# Summary of shear modulus, density and elastic constant C13 across crystals of space group I4/mmm

Calculated shear modulus, density and elastic constant C13 for 6 crystals of space group I4/mmm are tabulated here. Method: CHGNet 0.3.0, program: the chgnet package.

| crystal | shear modulus (GPa) | density (g/cm³) | C13 (GPa) |
|---|---|---|---|
| Ba2TiO4 | 43.4 | 5.781 | 59.5 |
| Ba2SnO4 | 39.9 | 6.347 | 65.6 |
| Si | 21.2 | 2.165 | 48.2 |
| Ba2Fe2H2Se2O | 18.0 | 5.356 | 38.1 |
| Ba2Fe2Se2Cl2O | 15.9 | 5.076 | 41.7 |
| ZrAu2 | 9.6 | 13.865 | 113.8 |

The density and the elastic constant C13 tend to rise together, with some exceptions. The comparison between Ba2Fe2H2Se2O and Si breaks the pattern. The density is 5.356 g/cm³ for Ba2Fe2H2Se2O and 2.165 g/cm³ for Si, but the elastic constant C13 of Ba2Fe2H2Se2O, 38.1 GPa, is lower than the 48.2 GPa found for Si. Of all entries, ZrAu2 has the highest elastic constant C13 at 113.8 GPa, while Ba2Fe2H2Se2O has the lowest at 38.1 GPa.